The 15 films with (11-20) faces considered here were each calculated with PBEsol, using the unnamed plane-wave code, and their surface energy, density of states near the Fermi level, mean nearest-neighbour distance and band gap are collected in the table.

```
crystal            crystal structure    film  surface energy (J/m²)  DOS within 0.2 eV of the Fermi level (states/eV per atom)  mean nearest-neighbour distance (Å)  band gap (eV)
Co3Ru4(11-20)                   R-3m   5.2 Å                  3.004                                                        1.4                                 2.44            0.0
RuMo(11-20)                  WC type   6.9 Å                  3.056                                                        1.2                                 2.58            0.0
MnFeNiPt(11-20)                  R3m   8.0 Å                  2.279                                                        1.1                                 2.45            0.0
CoW(11-20)                   WC type   5.4 Å                  2.991                                                        1.1                                 2.45            0.0
CoCu(11-20)                  WC type   3.7 Å                  2.347                                                        1.0                                 2.31            0.0
MgSc2N(11-20)               P6_3/mmc   6.4 Å                  1.414                                                        1.0                                 2.32            0.0
Fe3Ge2(11-20)                  P-6m2   7.9 Å                  1.822                                                        1.0                                 2.35            0.0
Mn2CoIrGe2(11-20)              P-6m2   6.2 Å                  1.752                                                        0.8                                 2.46            0.0
NbGe2(11-20)                  P6_222   3.3 Å                  1.714                                                        0.6                                 2.49            0.0
Ni2SbAs(11-20)                 P-6m2   7.5 Å                  1.108                                                        0.6                                 2.39            0.0
ZrTiVN3(11-20)                  P3m1   9.1 Å                  2.499                                                        0.5                                 2.01            0.0
HfP(11-20)                  P6_3/mmc   9.1 Å                  1.993                                                        0.5                                 2.50            0.0
GaInTe2(11-20)                  R-3m   8.5 Å                  0.298                                                        0.4                                 2.79            0.0
InBSbN(11-20)                    R3m   5.4 Å                  0.664                                                        0.3                                 1.82            0.0
Li4InAg2Bi(11-20)                R3m  11.6 Å                  0.685                                                        0.3                                 2.73            0.0
```

The mean nearest-neighbour distance ranges from 1.82 Å for InBSbN(11-20) to 2.79 Å for GaInTe2(11-20). For the crystals listed, surface energy and mean nearest-neighbour distance appear to be unrelated, at least in any clear way.